Results for crystals of space group P4/m: mean nearest-neighbour distance and formation energy

With VASP, the mean nearest-neighbour distance and formation energy were computed at the PBEsol level for 13 crystals of space group P4/m, which are collected in the following table.

| crystal | mean nearest-neighbour distance (Å) | formation energy (eV/atom) |
|---|---|---|
| Li5LaSi4 | 2.5947 | -0.165 |
| Ta2Ga3 | 2.6316 | -0.186 |
| HfTi5Sn4 | 2.7487 | -0.331 |
| Li2NbBiSe6 | 2.6472 | -0.425 |
| HfTi5Ge4 | 2.5887 | -0.720 |
| HfTi5Si4 | 2.5137 | -0.825 |
| Al5NiRh4 | 2.5372 | -0.989 |
| Al5CoRh4 | 2.5227 | -0.991 |
| Li2BiAsO6 | 1.9778 | -1.227 |
| Li2NbSbO6 | 2.0446 | -2.111 |
| Li2ZrWO6 | 2.0199 | -2.516 |
| Sr4Ta2AlGaO12 | 2.0849 | -3.006 |
| Sr4ZrHf3O12 | 2.1702 | -3.480 |

- The largest mean nearest-neighbour distance in the table is found for HfTi5Sn4 (2.7487 Å), the smallest for Li2BiAsO6 (1.9778 Å).
- For most crystals in the table, a higher formation energy is accompanied by a larger mean nearest-neighbour distance.
- One deviation is found for Li2BiAsO6 and Sr4ZrHf3O12. The formation energy is -1.227 eV/atom for Li2BiAsO6 and -3.480 eV/atom for Sr4ZrHf3O12, while the mean nearest-neighbour distance is 1.9778 Å and 2.1702 Å, so the mean nearest-neighbour distance of Li2BiAsO6 is smaller despite its higher formation energy.
- A steady rise of the mean nearest-neighbour distance is found along the series HfTi5Si4 2.5137 Å, HfTi5Ge4 2.5887 Å, HfTi5Sn4 2.7487 Å, in which a single element is replaced by the next one down its group.